Calculations with PBE, performed in VASP, provide the minimum direct gap, minimum optical phonon frequency, electronic permittivity and static permittivity of the 12 crystals of three elements gathered in the following table.

| crystal | minimum direct gap (eV) | min. optical phonon at Γ (cm⁻¹) | electronic relative permittivity | static relative permittivity |
|---|---|---|---|---|
| BeSO4 (I-4) | 7.0 | 163.90 | 2.37 | 4.44 |
| CsNaF2 (R-3m) | 5.5 | 70.55 | 2.24 | 11.45 |
| HfSnO4 (F-43m) | 3.7 | 11.58 | 2.29 | 3.99 |
| LiScO2 (P-6m2) | 3.1 | 255.02 | 3.94 | 14.61 |
| HfSi2O6 (C2) | 5.3 | 70.79 | 2.59 | 4.83 |
| CaHI (P6_3/mmc) | 3.4 | 52.67 | 5.02 | 13.17 |
| RbAlF4 (P4/mbm) | 7.0 | 38.25 | 2.04 | 7.34 |
| HfGeO4 (Pnc2) | 3.0 | 94.08 | 4.77 | 23.15 |
| Cs2TiCl6 (Fm-3m) | 2.3 | 42.44 | 2.97 | 7.14 |
| Al5InAs6 (P31m) | 1.3 | 61.68 | 10.11 | 12.35 |
| NbPO5 (P4/nmm) | 3.5 | 55.83 | 3.98 | 11.15 |
| RbClO3 (R3m) | 5.4 | 71.60 | 2.30 | 5.60 |

The electronic permittivity and the minimum direct gap broadly move in opposite directions: where the electronic permittivity is higher, the minimum direct gap is usually smaller. An example of an exception is provided by CaHI and Cs2TiCl6. The electronic permittivity is higher for CaHI (5.02) than for Cs2TiCl6 (2.97), but the minimum direct gap is larger for CaHI, at 3.4 eV against 2.3 eV. The comparison of BeSO4 with HfSnO4 gives a further case of this kind. With an electronic permittivity of 2.37, BeSO4 lies above HfSnO4 at 2.29, and still its minimum direct gap (7.0 eV) is larger than that of HfSnO4 (3.7 eV).